The table below lists 6 crystals of space group Iba2 with their mean nearest-neighbour distance, lattice parameter b and lattice parameter c, all of them calculated with r2SCAN in VASP 6.6.1.

| crystal | mean nearest-neighbour distance (Å) | b (Å) | c (Å) |
|---|---|---|---|
| GeSn | 2.5778 | 7.51 | 7.506 |
| GeC | 1.7617 | 5.71 | 5.708 |
| SiGe | 2.3676 | 6.79 | 6.790 |
| GeB | 1.9219 | 6.42 | 6.130 |
| SiC | 1.7583 | 5.52 | 5.398 |
| SiSn | 2.4849 | 7.33 | 7.343 |

If you list the crystals by lattice parameter c, the mean nearest-neighbour distances come out in the same order without a single exception. GeSn comes out with the largest mean nearest-neighbour distance in the table, 2.5778 Å, while SiC has the smallest, 1.7583 Å.